Calculated volume per atom and lattice parameter c for crystals with the hcp structure

For 7 crystals with the hcp structure the table gives volume per atom and lattice parameter c, each value calculated at the HSE06 level with VASP.

```
crystal  volume per atom (Å³)  c (Å)
Li                      20.51  5.041
Ta                      18.40  5.109
Nb                      18.27  5.218
Ti                      17.03  4.612
Rh                      13.54  4.305
Ru                      13.22  4.226
Cu                      12.01  4.186
```

If you run down the column, Li has the largest volume per atom at 20.51 Å³, and Cu has the smallest at 12.01 Å³. There is a tendency here: where the lattice parameter c is larger, the volume per atom is usually larger too. The tendency does not hold for every pair. Nb has the larger lattice parameter c (5.218 Å against 5.041 Å for Li), yet its volume per atom of 18.27 Å³ is smaller than that of Li, at 20.51 Å³.